The 11 point defects in crystals that contain sulfur in the table below are compared by their maximum gap near the Fermi level and defect formation energy, which were computed with GPAW 26.7.0 at the r2SCAN level.

```
crystal     crystal structure                                             defect  max. gap near the Fermi level (eV)  defect formation energy (eV)
CdS                  wurtzite                  Cd interstitial, cell of 37 atoms                                0.93                           2.5
ZnHgSeS                   R3m                       Zn vacancy, cell of 27 atoms                                0.78                           2.9
SnSeS                    Imma                 Se-on-S antisite, cell of 24 atoms                                0.71                           0.2
Sr4Se3S                 Pm-3m                   S interstitial, cell of 33 atoms                                2.64                           1.0
Cd4TeSeS2                  Pm                Cd-on-Te antisite, cell of 32 atoms                                0.73                           2.8
CdZnS2                  P-4m2                Zn-on-Cd antisite, cell of 32 atoms                                1.92                          −0.3
TiSn3SeS7                  Cm                   S interstitial, cell of 25 atoms                                0.56                           0.8
MgSn2Se2S               P-3m1                        S vacancy, cell of 23 atoms                                0.45                           2.2
Cd5HgS6                  P3m1  Hg-on-Cd antisite (site 4 of 5), cell of 36 atoms                                1.03                           1.1
Rb2Li2SeS              P2_1/m                        S vacancy, cell of 23 atoms                                2.09                           5.1
Cd5Te2SeS2                R3m   Se-on-S antisite (site 1 of 2), cell of 30 atoms                                0.46                           0.0
```

- Comparing the defect formation energy with the maximum gap near the Fermi level, no clear relation between the two can be seen for these crystals.
- The maximum gap near the Fermi level ranges from 0.45 eV for the S vacancy in MgSn2Se2S, which has the smallest maximum gap near the Fermi level, up to 2.64 eV for the S interstitial in Sr4Se3S, which has the largest maximum gap near the Fermi level.
- The 3 crystals that contain tin have a mean maximum gap near the Fermi level of 0.57 eV, compared with 1.32 eV for the rest.

All defects considered here are neutral, and their energies refer to atoms exchanged with the pure elements.